**Crystals of space group P-3m1: calculated Fermi velocity and density of states near the Fermi level**

The table lists Fermi velocity and density of states near the Fermi level for 9 crystals of space group P-3m1. All values were calculated with PW91 in FLEUR. The geometries used here were relaxed with PBEsol first.

```
crystal  mean Fermi velocity (×10⁵ m/s)  DOS within 0.2 eV of the Fermi level (states/eV per atom)
WMoN2                             7.353                                                       0.44
Ni2Pd                             2.629                                                       1.60
MnCo2                             2.868                                                       1.54
PdPt2                             3.562                                                       1.77
Hf2CO                             4.029                                                       0.24
Co2W                              2.799                                                       1.34
Cu2Pd                             7.247                                                       0.41
Hf2CN                             5.517                                                       0.29
NbMnAs2                           2.996                                                       0.61
```

- For the Fermi velocity, Ni2Pd marks the low end of the table and WMoN2 the high end.
- Crystals with a higher Fermi velocity mostly have a lower density of states near the Fermi level.
- The tendency does not hold for WMoN2 and Hf2CO. WMoN2 has a higher Fermi velocity (7.353 ×10⁵ m/s vs. 4.029 ×10⁵ m/s). Its density of states near the Fermi level is nonetheless higher (0.44 states/eV per atom vs. 0.24 states/eV per atom).